## Calculated formation energies of crystals that contain silicon

The table lists the formation energies of 10 crystals that contain silicon, calculated with RPA@r2SCAN in VASP. The structures used here are those relaxed with r2SCAN. The mean atomic mass is not calculated but follows from the formula.

```
crystal            mean atomic mass (u)  formation energy (eV/atom)
CdSiP2 (P-4m2)                       51                     -0.1669
NbWSi2C4 (P3m1)                      48                      0.1272
ScSiO (R-3m)                         30                     -2.2054
NiSiGe (P4/nmm)                      53                     -0.1385
TiTaSi2 (Pmc2_1)                     71                     -0.5484
TaSi3C4 (P3m1)                       39                     -0.1127
Si4GeC5 (P3m1)                       25                     -0.2120
SiC (zinc blende)                    20                     -0.3461
WSi3O8 (Immm)                        33                     -2.4948
TaWSi4 (P4/nmm)                      80                     -0.3166
```

The formation energy ranges from -2.4948 eV/atom for WSi3O8 to 0.1272 eV/atom for NbWSi2C4. Across these crystals, formation energy and mean atomic mass vary without a clear connection. Averaged over the 4 crystals that contain carbon, the formation energy is -0.1359 eV/atom. Over the others it is -0.9784 eV/atom.